# Calculated distance to the site's neighbours and change in volume per atom across point defects in crystals that contain rhodium

The table below lists distance to the site's neighbours and change in volume per atom for 9 point defects in crystals that contain rhodium, all calculated with MACE-MPA-0 in MACE.

| crystal | crystal structure | defect | mean distance to neighbours (Å) | change in volume (%) |
|---|---|---|---|---|
| LaIn5Rh | P4/mmm | Hg-doped, cell of 28 atoms | 3.34 | -0.171 |
| CaRh2 | cubic Laves | Pd-doped, cell of 24 atoms | 2.73 | 0.399 |
| Rh | fcc | 12.5% Fe | 2.71 | -0.441 |
| Al3NiPtRh | Amm2 | Au-doped, cell of 24 atoms | 2.69 | 2.354 |
| Co3RhSi4 | R3 | Ge-doped, cell of 32 atoms | 2.63 | 0.778 |
| AlRh | CsCl type | Zn-doped, cell of 32 atoms | 2.63 | 0.070 |
| Al6Ni5Rh | P4/mmm | 16.7% Si | 2.42 | -1.386 |
| YRh2Ge2 | I4/mmm | 10% Si | 2.40 | -0.729 |
| MgRh2O4 | spinel | Sb-doped, cell of 28 atoms | 2.21 | 3.723 |

For the distance to the site's neighbours, the extremes are Hg-doped LaIn5Rh (3.34 Å) and Sb-doped MgRh2O4 (2.21 Å). Knowing the change in volume per atom of a crystal here tells you little about its distance to the site's neighbours.